Here are 14 crystals that contain lithium with their density of states near the Fermi level, volume per atom, elastic constant C12 and density. Every value comes from an r2SCAN calculation in the unnamed plane-wave code.

\begin{tabular}{lrrrrr}
\hline
crystal & structure & DOS within 0.2 eV of the Fermi level (states/eV per atom) & volume per atom (Å³) & C12 (GPa) & density (g/cm³) \\
\hline
Li3CrS4 & P-43m & 0.450 & 25.6 & 3.04 & 1.6 \\
Li3Y & Fm-3m & 1.109 & 23.6 & 23.87 & 1.9 \\
LiIn3 & Cu3Au type & 0.385 & 23.0 & 28.44 & 6.4 \\
LiIn2TlC2 & P-6m2 & 0.246 & 18.3 & 35.49 & 7.0 \\
LiAlSi & P4/nmm & 0.089 & 17.8 & 44.22 & 1.9 \\
Sr2LiRuO6 & I4/m & 0.370 & 11.9 & 48.56 & 5.3 \\
Li5MoAs2N & P4/mmm & 0.348 & 13.5 & 49.77 & 4.0 \\
LiAu & CsCl type & 0.220 & 14.8 & 64.17 & 11.4 \\
Li2CdPt & F-43m & 0.291 & 15.8 & 71.48 & 8.4 \\
LiCu2 & P6/mmm & 0.266 & 12.3 & 75.89 & 6.0 \\
LiPd2Pb & Heusler & 0.401 & 16.6 & 103.34 & 10.7 \\
LiCo2Si & Heusler & 0.388 & 9.9 & 111.04 & 6.4 \\
LiGa2Rh & Heusler & 0.347 & 13.5 & 115.59 & 7.6 \\
LiAuB2C2 & P-3m1 & 0.243 & 10.9 & 197.88 & 6.3 \\
\hline
\end{tabular}

On the whole, the crystals with a higher elastic constant C12 are the ones with a smaller volume per atom. Compare LiPd2Pb and Sr2LiRuO6. The elastic constant C12 of LiPd2Pb is higher (103.34 GPa against 48.56 GPa), but its volume per atom is larger (16.6 Å³ against 11.9 Å³). Looking at elastic constant C12, the range runs from 3.04 GPa for Li3CrS4 up to 197.88 GPa for LiAuB2C2.